## Results for films that contain aluminium: surface energy and mean nearest-neighbour distance

In the table below are the surface energy and mean nearest-neighbour distance of 14 films that contain aluminium. These values were not taken from elsewhere but calculated by us with SevenNet-l3i5 in SevenNet.

```
crystal            crystal structure    film  surface energy (J/m²)  mean nearest-neighbour distance (Å)
AlCu(110)                     P4/mmm  10.0 Å                  1.195                                2.571
Al2CuAg2(010)                   Immm   7.8 Å                  1.081                                2.620
Ti3NbAl2C2(11-20)               P3m1   7.7 Å                  2.204                                2.236
GaAlN2(11-20)                   P3m1   4.8 Å                  1.971                                1.857
CrAlMo(110)                     I4mm  11.0 Å                  1.937                                2.552
Ba2AlAs(010)                    Amm2   7.6 Å                  0.384                                3.063
AlNi(110)                  CsCl type  12.3 Å                  1.504                                2.477
Al2CoNi(110)                  P4/mmm   8.0 Å                  1.571                                2.434
Al4CoAg(11-20)                  R-3m   8.3 Å                  1.140                                2.406
AlInO3(100)                     C2/m  12.8 Å                  0.378                                1.861
TiAl2(010)                      Cmmm  17.9 Å                  1.446                                2.733
MnAlCo2(110)                 Heusler   8.0 Å                  1.996                                2.426
AlGaInP3(11-20)                 P3m1   5.9 Å                  0.710                                2.384
Cr2AlAs(100)                    P2_1   9.3 Å                  1.417                                2.380
```

As far as this table shows, the surface energy and the mean nearest-neighbour distance vary independently of each other. Of all the entries, Ti3NbAl2C2(11-20) shows the highest surface energy, namely 2.204 J/m², and AlInO3(100) the lowest, namely 0.378 J/m².